# The band gaps of crystals that contain aluminium as calculated

The band gaps shown in the table for 15 crystals that contain aluminium are not measured but computed, using PBE0 as implemented in the unnamed code. It should be kept in mind that the geometries come from a prior relaxation with PBE. While the other values are calculated, the mean atomic mass simply follows from the chemical formula of each crystal.

| crystal | mean atomic mass (u) | band gap (eV) |
|---|---|---|
| Sc2Al2InN5 (Cm) | 32.9 | 3.6 |
| Sc3AlN4 (P4/mmm) | 27.2 | 1.8 |
| AlGa3O6 (R3) | 33.2 | 5.5 |
| LuScAlGaO6 (R3) | 41.3 | 6.7 |
| ScAlIn2N4 (Pmm2) | 44.7 | 2.6 |
| Al4In3Sb4As3 (R3m) | 83.2 | 0.7 |
| ScAl3N4 (Pm-3m) | 22.7 | 4.2 |
| HfTiAlCuO6 (R3) | 41.3 | 3.1 |
| AlN (zinc blende) | 20.5 | 5.3 |
| InAlSb2 (R3m) | 96.3 | 1.4 |
| InAlN2 (R3m) | 42.5 | 2.5 |
| AlInP2 (R3m) | 50.9 | 2.8 |
| TaAlSn2O6 (P4/mmm) | 54.1 | 2.9 |
| Al2Ga3As5 (R3m) | 63.8 | 2.0 |
| Zn6Al3GaO12 (Cm) | 33.4 | 3.9 |

The two ends of the table in band gap are LuScAlGaO6, with 6.7 eV, and Al4In3Sb4As3, with 0.7 eV, the former having the largest band gap and the latter the smallest band gap. Crystals with a higher mean atomic mass tend to have a smaller band gap, although this is a tendency rather than a strict rule.

Compare TaAlSn2O6 with Sc3AlN4: TaAlSn2O6 has the higher mean atomic mass, 54.1 u against 27.2 u, while its band gap of 2.9 eV is larger than the 1.8 eV of Sc3AlN4. Averaged over the 5 crystals that contain oxygen, the band gap comes to 4.4 eV. The remaining crystals give a mean of 2.7 eV.